### Point defects in crystals that contain germanium: calculated defect formation energy and maximum shift of a host atom

Calculations with PET-OMat-S in UPET 0.3.1 supply the defect formation energy and maximum shift of a host atom of 13 point defects in crystals that contain germanium, and the table collects the results.

```
crystal	crystal structure	defect	defect formation energy (eV)	max. shift of a host atom (Å)
ZnCdGeSnO6	R3	Sn interstitial, cell of 41 atoms	2.816	2.92
SiGe	P2_1	Ge vacancy (site 1 of 8), cell of 31 atoms	2.701	0.44
Si6GeC3	Cm	Si vacancy (site 6 of 6), cell of 29 atoms	1.415	0.41
Si5GeC4	Cm	Si vacancy (site 3 of 5), cell of 29 atoms	4.552	0.38
Si7Ge3	C2	Si vacancy (site 3 of 4), cell of 29 atoms	3.194	0.27
TiNbGe4	Amm2	C interstitial, cell of 31 atoms	2.728	0.23
W2MoSi4Ge2	Cm	N interstitial, cell of 28 atoms	2.613	0.19
Si3GeO8	Cmmm	Li interstitial, cell of 25 atoms	1.359	0.17
SiGe5N8	Pm	N vacancy (site 7 of 8), cell of 27 atoms	2.307	0.10
Pt4Si3Ge3	P-6m2	Ge vacancy (6-fold site), cell of 29 atoms	1.234	0.09
Si5Ge	P3m1	Li interstitial, cell of 25 atoms	0.254	0.08
Fe3Ge	Cu3Au type	N interstitial, cell of 33 atoms	0.194	0.06
SiGe15	P3m1	Si-on-Ge antisite (site 4 of 15), cell of 48 atoms	-0.057	0.05
```

Crystals with a larger maximum shift of a host atom tend to have a higher defect formation energy as well, although this is a tendency rather than a strict rule. The Ge vacancy in SiGe and the Si vacancy in Si7Ge3 run against this tendency. The Ge vacancy in SiGe has the larger maximum shift of a host atom (0.44 Å against 0.27 Å), while its defect formation energy of 2.701 eV is lower than the 3.194 eV of the Si vacancy in Si7Ge3.

The Si vacancy in Si6GeC3 and the C interstitial in TiNbGe4 also do not follow the pattern, since the Si vacancy in Si6GeC3 has the larger maximum shift of a host atom of the two, 0.41 Å to 0.23 Å, while its defect formation energy of 1.415 eV is lower than the 2.728 eV of the C interstitial in TiNbGe4. The defect formation energy ranges from −0.057 eV for the Si-on-Ge antisite in SiGe15 up to 4.552 eV for the Si vacancy in Si5GeC4, so these two crystals mark the lowest and the highest defect formation energy in the table. These are neutral defects, and their energies are stated for the exchange of atoms with the pure elements.